## Calculated net spin moment per atom outside the frozen 4f shells and formation energy of crystals that contain tin

Using PBE as implemented in VASP, we computed the net spin moment per atom outside the frozen 4f shells and formation energy of 9 crystals that contain tin. The table below summarizes these values. The mean atomic mass listed here is fixed by the formula and is therefore not an outcome of the calculations.

| crystal | structure | net moment per atom, without frozen 4f (μB) | mean atomic mass (u) | formation energy (eV/atom) |
|---|---|---|---|---|
| ErMn3Fe3Sn6 | P6mm | 1.022 | 93.22 | −0.104 |
| HoMn4Cr2Sn6 | Cmm2 | 0.835 | 92.38 | −0.057 |
| ErHf4Fe5Sn5 | R3m | 0.631 | 116.93 | −0.130 |
| TmMgMnSn2 | P4/nmm | 0.604 | 97.12 | −0.139 |
| Dy2FeRh2Sn5 | Cmc2_1 | 0.188 | 118.02 | −0.528 |
| TbCoSn | Pnma | 0.000 | 112.19 | −0.484 |
| Sm3Co6Sn5 | Immm | 0.000 | 99.87 | −0.341 |
| Sm2InCo2Sn3 | Cmcm | 0.000 | 111.19 | −0.434 |
| SmCoSn2 | Cmcm | 0.000 | 111.68 | −0.459 |

There is a broad tendency for the formation energy to be higher in crystals whose net spin moment per atom outside the frozen 4f shells is larger. The trend does not hold for Dy2FeRh2Sn5 and Sm3Co6Sn5. Although the net spin moment per atom outside the frozen 4f shells of Dy2FeRh2Sn5, 0.188 μB, is larger than that of Sm3Co6Sn5, 0.000 μB, its formation energy is lower, at −0.528 eV/atom against −0.341 eV/atom. The mean net spin moment per atom outside the frozen 4f shells is 0.820 μB among the 3 crystals that contain manganese and 0.137 μB among the rest.